Below, lattice parameter a and maximum atomic spin moment for 12 crystals of space group Pmmm that contain oxygen. All of it was calculated in the unnamed code at the PBEsol level.

```
crystal     a (Å)  max. spin moment of an atom (μB)
Sr2MnInO5F  3.952                             2.353
Sr2ScMnO5F  3.935                             2.336
Ba2SmCu3O7  3.803                             4.890
Sr2MnGaO5F  3.796                             2.326
Sr2MnAlO5F  3.770                             2.317
HfNbVIrO8   3.123                             0.991
HfNbVMoO8   3.104                             1.233
NbVIr2O8    3.069                             0.652
HfTiNbVO8   3.037                             1.158
HfNbVWO8    2.985                             1.266
HfTiV2O8    2.963                             0.821
Ti2NbVO8    2.944                             1.006
```

A larger maximum atomic spin moment usually comes with a larger lattice parameter a here, with some exceptions. The trend fails for HfNbVWO8 and HfNbVIrO8. HfNbVWO8 leads in maximum atomic spin moment, 1.266 μB to 0.991 μB, and yet its lattice parameter a of 2.985 Å is smaller than the 3.123 Å of HfNbVIrO8. The same thing happens with Ti2NbVO8 and NbVIr2O8. Ti2NbVO8 has the larger maximum atomic spin moment of the two, 1.006 μB compared with 0.652 μB, and still its lattice parameter a of 2.944 Å is smaller than that of NbVIr2O8, which is 3.069 Å. The 7 crystals that contain vanadium have a mean maximum atomic spin moment of 1.018 μB. For the others it is 2.844 μB. The maximum atomic spin moment spans from NbVIr2O8, at 0.652 μB, to Ba2SmCu3O7, at 4.890 μB. The series Sr2MnAlO5F 2.317 μB, Sr2MnGaO5F 2.326 μB, Sr2MnInO5F 2.353 μB shows the maximum atomic spin moment rising at each step down the group.